Calculated lattice parameter a and band gap of crystals of space group Fm-3m

These are my vdW-DF results from SIESTA for 8 crystals of space group Fm-3m, listing the lattice parameter a and band gap of each.

```
crystal	a (Å)	band gap (eV)
CaMg3	7.51	0.00
Ba3WS6	10.70	0.16
Sr2ZrTiO6	8.18	2.36
Ba3WO6	9.03	2.58
Cs2PdF6	9.04	2.05
Ca2ZrTiO6	8.09	2.41
Cs2NiF6	8.93	1.56
Mg2ZrTiO6	8.00	1.21
```

Of all the entries, Ba3WO6 comes out with the largest band gap (2.58 eV), while the smallest band gap belongs to CaMg3 (0.00 eV). The band gap tells you little about the lattice parameter a in this table. I don't see a consistent pattern.